Films with (111) faces: calculated mean nearest-neighbour distance, work function and surface energy

What follows is a table of 10 films with (111) faces with their mean nearest-neighbour distance, work function and surface energy, each value calculated with r2SCAN in the unnamed plane-wave code.

| crystal | crystal structure | film | mean nearest-neighbour distance (Å) | work function (eV) | surface energy (J/m²) |
|---|---|---|---|---|---|
| Ir(111) | fcc | 11.1 Å | 2.6844 | 5.55 | 2.446 |
| Co(111) | fcc | 12.2 Å | 2.4337 | 5.08 | 2.413 |
| Ti3Ag(111) | Cu3Au type | 4.7 Å | 2.7502 | 4.14 | 1.839 |
| MnPt3(111) | Cu3Au type | 4.5 Å | 2.7204 | 5.10 | 1.769 |
| CoSi2(111) | fluorite | 12.3 Å | 2.2811 | 5.15 | 1.672 |
| Cu3Pt(111) | Cu3Au type | 6.5 Å | 2.5670 | 5.14 | 1.643 |
| Cu3Au(111) | Cu3Au type | 8.6 Å | 2.5833 | 4.87 | 1.282 |
| LiAl3(111) | Cu3Au type | 7.0 Å | 2.8253 | 4.04 | 0.842 |
| PdTe2(111) | Pa-3 | 11.4 Å | 2.6871 | 5.14 | 0.512 |
| In(111) | bcc | 4.3 Å | 3.2665 | 4.03 | 0.455 |

- The work function tends to move opposite to the mean nearest-neighbour distance, in the sense that crystals whose mean nearest-neighbour distance is larger mostly have a smaller work function.
- Ir(111) and Co(111) go against the trend. With a mean nearest-neighbour distance of 2.6844 Å, Ir(111) lies above Co(111) at 2.4337 Å, while its work function is larger, at 5.55 eV against 5.08 eV.
- No crystal in the table has a mean nearest-neighbour distance above that of In(111), which is 3.2665 Å, or below that of CoSi2(111), which is 2.2811 Å.
- With a mean nearest-neighbour distance of 2.7502 Å, Ti3Ag(111) is almost level with MnPt3(111) at 2.7204 Å, but the work function is 4.14 eV for Ti3Ag(111) and 5.10 eV for MnPt3(111).